We calculated the effective electron mass and transverse speed of sound of 15 crystals that contain zinc using HSE06 as implemented in the unnamed plane-wave code. The table below collects the values.

| crystal | electron mass (mₑ) | transverse speed of sound (km/s) |
|---|---|---|
| ZnGa2CdCu2S6 (P1) | 0.2 | 2.685 |
| Zn3SiGe2P6 (C2) | 0.2 | 3.752 |
| Zn2SeO (P-4m2) | 0.1 | 2.459 |
| ZnS (R3m) | 0.2 | 2.909 |
| ZnS (wurtzite) | 0.2 | 2.901 |
| Zn2AlAgTe4 (I-42m) | 0.1 | 1.977 |
| ZnTe (R3m) | 0.1 | 2.083 |
| ZnGeP2 (P-4m2) | 0.2 | 3.606 |
| ZnSe (R3m) | 0.1 | 2.358 |
| Zn2AlAuTe4 (I-42m) | 0.1 | 1.949 |
| MgZnS2 (P3m1) | 0.2 | 2.921 |
| ZnSiP2 (P-4m2) | 0.5 | 4.111 |
| NaZn2AlTe4 (I-42m) | 0.2 | 1.747 |
| Zn3Si2GeP6 (C2) | 0.2 | 3.918 |
| ZnAl2SiAs4 (I-42m) | 0.3 | 3.309 |

Where the effective electron mass was larger, the transverse speed of sound was usually higher too. Not every pair followed this tendency. NaZn2AlTe4 had the larger effective electron mass (0.2 mₑ against 0.1 mₑ for Zn2SeO), yet its transverse speed of sound was lower: 1.747 km/s against 2.459 km/s. Where only one element changed, moving down its group, the transverse speed of sound went down steadily: ZnS (R3m) 2.909 km/s, ZnSe 2.358 km/s, ZnTe 2.083 km/s.